## Table of band gap and volume per atom for crystals that contain bromine

The table lists band gap and volume per atom for 9 crystals that contain bromine. All values were calculated at the PBE+D3(BJ) level with Quantum ESPRESSO 7.5.

```
crystal,structure,band gap (eV),volume per atom (Å³)
In2BrClO2,Pmm2,2.112,20.6
Zn2PBr,R3m,0.000,23.1
Zn2AsBr,R3m,0.000,24.8
Zn2SbBr,R3m,0.000,28.5
Zn2BiBr,R3m,0.000,30.3
LaBr3,P6_3/m,3.266,30.6
CdBrCl,Pmm2,2.442,30.9
LaIBr,P-6m2,0.000,35.9
LaIBr,P6_3mc,0.000,35.9
```

The values of band gap give no clear indication of volume per atom here. The series Zn2PBr 23.1 Å³, Zn2AsBr 24.8 Å³, Zn2SbBr 28.5 Å³, Zn2BiBr 30.3 Å³ differs in a single element, taken from successive rows of one group. Volume per atom increases throughout.